### Point defects in crystals that contain arsenic: outward shift of the neighbours and maximum shift of a host atom

The table below lists the outward shift of the neighbours and maximum shift of a host atom of 16 point defects in crystals that contain arsenic, all calculated with PBEsol in GPAW.

```
crystal        crystal structure                                                                         defect  mean outward shift of neighbours (Å)  max. shift of a host atom (Å)
AlGa3In2As6                 P3m1                              Ga-on-As antisite (site 4 of 6), cell of 36 atoms                                 −0.02                            0.0
AlGa2As3                    P3m1                              Al-on-As antisite (site 5 of 6), cell of 36 atoms                                  0.01                            0.1
FeAsCl                    Pmn2_1                                            Fe-on-As antisite, cell of 24 atoms                                 −0.05                            0.1
GaInAs2                      R3m                    Ga-on-As antisite (next to 1 Ga and 3 In), cell of 28 atoms                                 −0.02                            0.1
Al3SbAs2                    P3m1                                            Al-on-Sb antisite, cell of 24 atoms                                 −0.04                            0.1
Ga3AlAs4                    Amm2                              As-on-Ga antisite (site 2 of 2), cell of 32 atoms                                  0.12                            0.1
Sr3AsBr3                   Pm-3m                                            Br-on-As antisite, cell of 28 atoms                                  0.15                            0.1
Al3AsP2                     P3m1                               Al-on-P antisite (site 1 of 2), cell of 24 atoms                                  0.16                            0.2
Ca2AsCl                     P3m1  Cl-on-As antisite, +1.5% biaxial strain in the (0001) plane, cell of 36 atoms                                  0.08                            0.2
Be2SiGeAs4                   I-4                                                   Si vacancy, cell of 39 atoms                                 −0.23                            0.2
B12BiSb2As3P6                 Pm                                      B vacancy (site 7 of 9), cell of 23 atoms                                 −0.04                            0.2
GaAlAs2                      R3m                                                   Al vacancy, cell of 27 atoms                                 −0.27                            0.3
Al3GaBiAs3                   R3m                                                   Ga vacancy, cell of 31 atoms                                 −0.23                            0.4
Al5As4P                      R3m                                     As vacancy (site 1 of 4), cell of 39 atoms                                 −0.25                            0.5
GaAs                       I-4m2            As vacancy, −3% biaxial strain in the (001) plane, cell of 31 atoms                                 −0.44                            0.6
Al5InAs5P                     Cm                                     As vacancy (site 1 of 5), cell of 35 atoms                                 −0.26                            0.8
```

The largest outward shift of the neighbours belongs to the Al-on-P antisite in Al3AsP2 (0.16 Å), the smallest outward shift of the neighbours to the As vacancy in GaAs (−0.44 Å). There is a tendency in the table: a larger outward shift of the neighbours mostly comes with a smaller maximum shift of a host atom. The tendency does not hold for the Al-on-P antisite in Al3AsP2 and the Ga-on-As antisite in AlGa3In2As6. The outward shift of the neighbours of the Al-on-P antisite in Al3AsP2 is larger, 0.16 Å compared with −0.02 Å, but its maximum shift of a host atom, 0.2 Å, is larger than that of the Ga-on-As antisite in AlGa3In2As6, 0.0 Å.